### Crystals of four elements and their effective hole mass and band gap

For 11 crystals of four elements I have computed the effective hole mass and band gap with r2SCAN, using GPAW. The results are collected in the table below. The mean atomic mass is derived from the formula of each crystal and not from the calculations.

| crystal | hole mass (mₑ) | mean atomic mass (u) | band gap (eV) |
|---|---|---|---|
| SiGeSn2O8 (Pmmn) | 1.4 | 38.84 | 2.5 |
| TiGeSn2O8 (Cmm2) | 1.6 | 40.49 | 2.4 |
| Rb2LiVS4 (Fddd) | 2.0 | 44.63 | 1.8 |
| Sc2PbB2S7 (R32) | 1.4 | 45.26 | 2.5 |
| K3NaW2O6 (P-3) | 3.2 | 50.33 | 2.5 |
| BaTi3Pb2O9 (Cmmm) | 0.6 | 55.95 | 2.0 |
| Ba3Ti2PbO9 (Cmmm) | 1.4 | 57.26 | 1.8 |
| NbAlPb2O6 (Amm2) | 0.5 | 63.03 | 1.8 |
| Sr2HfPbO6 (Fm-3m) | 1.3 | 65.69 | 3.3 |
| Zn3CdHg2S6 (Cm) | 0.3 | 75.17 | 1.1 |
| Zn2Pb2SeS3 (P3m1) | 0.7 | 90.04 | 0.9 |

There is a tendency, though not a strict one, for the mean atomic mass to decrease as the effective hole mass increases. Consider K3NaW2O6 and SiGeSn2O8. The effective hole mass is 3.2 mₑ for K3NaW2O6 and 1.4 mₑ for SiGeSn2O8, so K3NaW2O6 has the larger effective hole mass. Its mean atomic mass, however, is higher: 50.33 u, as against 38.84 u.

Likewise, Sr2HfPbO6 has a larger effective hole mass than BaTi3Pb2O9, at 1.3 mₑ against 0.6 mₑ, while its mean atomic mass of 65.69 u is nonetheless higher than the value of 55.95 u for BaTi3Pb2O9. Among the crystals that contain lead, of which there are 6, the effective hole mass averages 1.0 mₑ, while among the rest it averages 1.7 mₑ. No crystal in the table exceeds K3NaW2O6 in effective hole mass (3.2 mₑ), and none falls below Zn3CdHg2S6 (0.3 mₑ).